# Calculated maximum shift of a host atom, defect formation energy and outward shift of the neighbours of point defects in crystals that contain nitrogen

Set out below are the maximum shift of a host atom, defect formation energy and outward shift of the neighbours of 16 point defects in crystals that contain nitrogen. Every value was calculated with CP2K 2026.2, using PBE.

| crystal | crystal structure | defect | max. shift of a host atom (Å) | defect formation energy (eV) | mean outward shift of neighbours (Å) |
|---|---|---|---|---|---|
| Ge2SiN4 | Imma | Si vacancy, cell of 27 atoms | 0.68 | 8.4 | 0.41 |
| Al6PN5 | P3m1 | Al vacancy (site 1 of 6), cell of 35 atoms | 0.55 | 5.7 | 0.43 |
| Si2GeN4 | Imma | Si vacancy (4-fold site), cell of 27 atoms | 0.43 | 9.0 | 0.31 |
| SrSiN2 | P2_1/c | Sr vacancy, cell of 31 atoms | 0.36 | 5.2 | 0.14 |
| ScAl2InN4 | P2/m | N vacancy (next to 3 Al, 1 In and 2 Sc), cell of 31 atoms | 0.32 | 3.2 | 0.06 |
| Ge2N2O | Cmc2_1 | O vacancy, cell of 29 atoms | 0.29 | 3.0 | -0.26 |
| Si2Ge3SnN8 | Imm2 | Sn-on-Si antisite, cell of 28 atoms | 0.23 | 4.1 | 0.18 |
| GaInN2 | P3m1 | In-on-Ga antisite, cell of 36 atoms | 0.16 | 0.9 | 0.16 |
| AlGaIn2N4 | Cm | In-on-Ga antisite (site 1 of 2), cell of 32 atoms | 0.16 | 0.9 | 0.15 |
| Sc2AlGaN4 | P4/mmm | Al-on-Sc antisite, cell of 32 atoms | 0.15 | 1.3 | -0.08 |
| Al3InN4 | Pm-3m | Al-on-In antisite, cell of 32 atoms | 0.12 | -5.3 | -0.12 |
| SiGe5N8 | Pm | Si-on-Ge antisite (site 4 of 5), cell of 28 atoms | 0.10 | -2.4 | -0.09 |
| Si3Ge3N8 | Pm | N vacancy (site 4 of 8), cell of 27 atoms | 0.10 | 2.3 | -0.10 |
| NbW2CN2 | P3m1 | W vacancy (next to 3 C and 3 N), cell of 23 atoms | 0.10 | 2.7 | 0.07 |
| Si3N4 | I-43d | N vacancy, cell of 27 atoms | 0.08 | 3.5 | -0.06 |
| TiMo3N4 | P6_3/mmc | Mo-on-Ti antisite, cell of 32 atoms | 0.03 | 2.2 | 0.02 |

A larger maximum shift of a host atom tends to accompany a higher defect formation energy in this table. Compare the In-on-Ga antisite in GaInN2 with the N vacancy in Si3N4: the maximum shift of a host atom is larger for the In-on-Ga antisite in GaInN2 (0.16 Å, against 0.08 Å), whereas the defect formation energy is lower (0.9 eV, against 3.5 eV). The tendency is also broken by the Al-on-In antisite in Al3InN4 and the Mo-on-Ti antisite in TiMo3N4. Of the two, the Al-on-In antisite in Al3InN4 has the larger maximum shift of a host atom, 0.12 Å as against 0.03 Å, while its defect formation energy (-5.3 eV) is nonetheless lower than that of the Mo-on-Ti antisite in TiMo3N4 (2.2 eV).